A look at ionisation energy, electron affinity and minimum direct gap in films with (11-20) faces

The table below lists the ionisation energy, electron affinity and minimum direct gap of 9 films with (11-20) faces, all calculated with r2SCAN in VASP. Structural relaxation was done beforehand, with PBE.

\begin{tabular}{lrrrrr}
\hline
crystal & crystal structure & film & ionisation energy (eV) & electron affinity (eV) & minimum direct gap (eV) \\
\hline
Sc2CS(11-20) & P3m1 & 5.7 Å & 3.574 & 2.29 & 1.3 \\
GeSn(11-20) & R-3m & 4.4 Å, H-capped & 5.147 & 3.52 & 1.9 \\
In2AsP(11-20) & R3m & 8.6 Å & 5.316 & 4.01 & 1.3 \\
AlInSbP(11-20) & P3m1 & 8.6 Å & 5.362 & 3.83 & 1.5 \\
GaIn2SbP2(11-20) & P3m1 & 4.3 Å & 5.473 & 3.64 & 2.0 \\
Cd2SeS(11-20) & R-3m & 4.0 Å & 5.595 & 4.21 & 1.4 \\
Al2AsP(11-20) & P3m1 & 6.0 Å & 5.807 & 4.42 & 1.7 \\
HgCdSe2(11-20) & P3m1 & 6.6 Å & 5.953 & 4.33 & 1.6 \\
BaSnF6(11-20) & R-3 & 11.4 Å & 9.722 & 3.93 & 5.8 \\
\hline
\end{tabular}

By and large, the larger the electron affinity, the higher the ionisation energy. Not every pair fits. With an electron affinity of 4.01 eV, In2AsP(11-20) is ahead of GaIn2SbP2(11-20) at 3.64 eV, but its ionisation energy of 5.316 eV is lower than the 5.473 eV of GaIn2SbP2(11-20). Looking at electron affinity alone, Al2AsP(11-20) leads with 4.42 eV, and Sc2CS(11-20) trails with 2.29 eV.